# Films that contain oxygen: minimum direct gap, electron affinity and ionisation energy

The following table holds 14 films that contain oxygen. For each of them the minimum direct gap, electron affinity and ionisation energy were calculated with WC, and the program used was GPAW. We did not relax the structures with the same method: that step had already been done with PBEsol.

```
crystal         crystal structure                    film  minimum direct gap (eV)  electron affinity (eV)  ionisation energy (eV)
InCu3O2(0001)                R-3m                  13.0 Å                    0.339                     4.0                   4.292
TeO2(101)                P4_12_12                   4.1 Å                    2.035                     3.3                   5.348
LiGaO2(11-20)                R-3m                   4.4 Å                    2.100                     3.4                   5.469
Ga2O3(100)                   C2/m                  17.9 Å                    2.112                     5.1                   7.244
Zr3Sn2O10(110)                  –  7 Å, Sn at the surface                    2.635                     4.3                   6.871
HfTiO4(100)                  Pmma                   3.9 Å                    2.933                     4.5                   7.168
HfGeO4(100)                 I-4m2                   7.7 Å                    3.050                     3.9                   6.681
ZrO2(110)                       –  7 Å, Zr at the surface                    3.050                     2.9                   5.944
GaPO4(100)                    I-4                   4.9 Å                    3.093                     5.2                   8.231
SiO2(001)                P4_32_12                   9.1 Å                    3.316                     4.6                   7.921
TiO2(010)                    Pbca                   4.6 Å                    3.324                     4.9                   8.137
YNbO4(001)                   P2/c                  10.5 Å                    3.553                     3.7                   7.214
KBrO3(11-20)                  R3m                  11.8 Å                    3.998                     2.5                   6.521
HfO2(101)                P4_2/nmc                  11.7 Å                    4.327                     2.7                   6.818
```

In most of the table, the electron affinity grows with the ionisation energy, so that a higher ionisation energy tends to come with a larger electron affinity. One exception: HfO2(101) has a higher ionisation energy than InCu3O2(0001) (6.818 eV against 4.292 eV), while its electron affinity is smaller (2.7 eV against 4.0 eV).